# Crystals of space group Cmmm that contain oxygen: formation energy, static permittivity and electronic permittivity

With PBEsol in VASP 6.6.1, we calculate the formation energy, static permittivity and electronic permittivity of 9 crystals of space group Cmmm that contain oxygen and list them below. The formula fixes the mean atomic mass, so no calculation enters it.

\begin{tabular}{lrrrr}
\hline
crystal & formation energy (eV/atom) & static relative permittivity & mean atomic mass (u) & electronic relative permittivity \\
\hline
Y4TeSeO4 & -3.113 & 32.42 & 62.6 & 6.772 \\
BiSbO4 & -1.360 & 21.88 & 65.8 & 6.422 \\
ZrHf2TiO8 & -3.458 & 53.60 & 52.0 & 5.521 \\
Hf3TiO8 & -3.423 & 49.20 & 59.3 & 5.416 \\
ZrGe3O8 & -1.698 & 33.77 & 36.4 & 4.751 \\
Hf3SiO8 & -3.333 & 34.45 & 57.6 & 4.596 \\
Hf2SiGeO8 & -2.855 & 20.93 & 48.8 & 4.526 \\
HfSi2SnO8 & -2.608 & 15.71 & 40.1 & 4.201 \\
SiGe3O8 & -2.034 & 13.17 & 31.2 & 4.130 \\
\hline
\end{tabular}

Crystals with a higher formation energy mostly have a lower static permittivity. Compare ZrGe3O8 and Hf2SiGeO8. The formation energy of ZrGe3O8 is higher, -1.698 eV/atom against -2.855 eV/atom, but its static permittivity is higher: 33.77 against 20.93. If we take the 5 crystals that contain hafnium, their formation energy averages -3.135 eV/atom. The rest average -2.051 eV/atom. The formation energy is highest for BiSbO4 and lowest for ZrHf2TiO8: -1.360 eV/atom against -3.458 eV/atom.